## Computed Fermi velocity and lattice parameter c of crystals of space group Cmmm

The table below lists 9 crystals of space group Cmmm with their Fermi velocity and lattice parameter c. All of these values come from TPSS calculations run in VASP.

```
crystal	mean Fermi velocity (×10⁵ m/s)	c (Å)
NbSi	7.3	3.7919
TiSi	4.4	3.7948
HfSi	5.2	3.8188
CoCu	3.9	4.2266
CuIr	4.2	4.4013
AgMo	5.5	4.5335
TaAg	5.7	4.8919
AgW	5.6	4.9186
AgRe	5.7	4.9375
```

The Fermi velocity spans from 3.9 ×10⁵ m/s for CoCu up to 7.3 ×10⁵ m/s for NbSi. Sorting by lattice parameter c tells you little about the Fermi velocity. The two don't follow each other in any obvious way in this set. NbSi (3.7919 Å) and TiSi (3.7948 Å) are close in lattice parameter c. In Fermi velocity they are clearly apart, at 7.3 ×10⁵ m/s and 4.4 ×10⁵ m/s.